**Point defects in crystals that contain silver: distance to the site's neighbours and maximum atomic spin moment**

The table lists 14 point defects in crystals that contain silver with their distance to the site's neighbours and maximum atomic spin moment. All values were calculated with PBE in VASP 6.6.1.

```
crystal,crystal structure,defect,mean distance to neighbours (Å),max. spin moment of an atom (μB)
RhAgO2,R-3m,14.3% Mn,1.9427,3.898
CuAgS,Pnma,12.5% Mn,2.3298,3.653
Ag,fcc,12.5% Fe,2.9042,3.025
CrAgSe2,R3m,"S-doped, cell of 28 atoms",2.5504,2.990
CrAgO2,R-3m,"Zn-doped, cell of 28 atoms",2.1592,2.798
AlGaAg2Te4,I-4,"Co-doped, cell of 32 atoms",2.5271,1.686
Al6Co3AgRu2,P-3m1,16.7% Cd,2.9375,0.736
CuAgO,Cmme,"Ni-doped, cell of 24 atoms",1.8372,0.730
Na3Ag2Cl5,R-3m,"O-doped, cell of 30 atoms",2.5920,0.645
NiAg,R-3m,"Pt-doped, cell of 32 atoms",2.6947,0.422
YAgO2,P6_3/mmc,"Hg-doped, +1.2% biaxial strain in the (0001) plane, cell of 32 atoms",2.2737,0.252
CsKScAgCl6,F-43m,"Mg-doped, cell of 40 atoms",2.5734,0.248
Al2CuAgO4,P-6m2,"N-doped, cell of 32 atoms",1.9040,0.232
K2AgBi,Cmcm,25% Ge,2.5830,0.225
```

- Knowing the maximum atomic spin moment of a crystal here gives no clear hint about its distance to the site's neighbours.
- The mean distance to the site's neighbours is 2.0234 Å for the 5 crystals that contain oxygen. It is 2.6325 Å for the remaining crystals.
- Al6Co3AgRu2 with 16.7% Cd has the largest distance to the site's neighbours, with 2.9375 Å. Ni-doped CuAgO has the smallest, with 1.8372 Å.
- Al6Co3AgRu2 with 16.7% Cd and Ni-doped CuAgO have nearly the same maximum atomic spin moment, at 0.736 μB and 0.730 μB. Their values of the distance to the site's neighbours differ clearly, at 2.9375 Å and 1.8372 Å.